What the table holds is the maximum atomic spin moment, mean nearest-neighbour distance and degree of spin polarisation near the Fermi level of 10 crystals that contain vanadium, and every value comes from a PBE calculation run in VASP 6.6.1.

```
crystal	max. spin moment of an atom (μB)	mean nearest-neighbour distance (Å)	degree of spin polarisation (%)
Pr2VCrO6 (P4/mmm)	2.58	2.092	96
VAl2BiO6 (R3)	1.86	1.950	100
VSnPbC (P3m1)	1.51	2.237	44
Zr2VIr3Si3 (Amm2)	1.34	2.523	9
Hf2VMoN4 (P4mm)	1.29	2.108	15
VPdSi (P-62m)	1.10	2.464	25
ZrVN2 (Pmmn)	1.08	2.140	40
VPtSi (P-62m)	1.02	2.450	9
NaLuVO4 (I4mm)	0.75	1.974	88
VNiSi (P-62m)	0.57	2.361	19
```

If we look down the mean nearest-neighbour distance column, Zr2VIr3Si3 has the largest mean nearest-neighbour distance, 2.523 Å, while VAl2BiO6 has the smallest mean nearest-neighbour distance, 1.950 Å. There's a trend here: go to a larger mean nearest-neighbour distance and the degree of spin polarisation near the Fermi level tends to be lower. One exception is VSnPbC against Hf2VMoN4: VSnPbC has the larger mean nearest-neighbour distance (2.237 Å against 2.108 Å), yet its degree of spin polarisation near the Fermi level is higher, 44 % against 15 %. Similar mean nearest-neighbour distance doesn't mean similar degree of spin polarisation near the Fermi level, as Pr2VCrO6 (2.092 Å) and Hf2VMoN4 (2.108 Å) show with a degree of spin polarisation near the Fermi level of 96 % and 15 % respectively. Swap one element for the next one down its group, keep the rest, and the mean nearest-neighbour distance neither rises nor falls all the way: VNiSi 2.361 Å, VPdSi 2.464 Å, VPtSi 2.450 Å.